# Formation energy and volume per atom of crystals of space group Pmc2_1

This table gives formation energy and volume per atom for 11 crystals of space group Pmc2_1. The values are not measured. They were calculated with PBE, using CP2K.

| crystal | formation energy (eV/atom) | volume per atom (Å³) |
|---|---|---|
| GaInN2 | -0.18 | 14.0 |
| Ga2SbAs | -0.24 | 27.1 |
| Ga2PN | -0.29 | 16.0 |
| CoPtGe2 | -0.31 | 15.2 |
| B2PN | -0.38 | 8.7 |
| PdPtSiGe | -0.48 | 16.1 |
| YTaSi2 | -0.54 | 17.9 |
| ZrPtSi2 | -0.58 | 16.7 |
| ZrNbSi2 | -0.74 | 16.6 |
| HfNbCo2Si2 | -0.76 | 13.9 |
| Al2PN | -0.84 | 15.0 |

The largest volume per atom in the table belongs to Ga2SbAs (27.1 Å³), and the smallest to B2PN (8.7 Å³). The volume per atom does not follow the formation energy in any clear way for these crystals.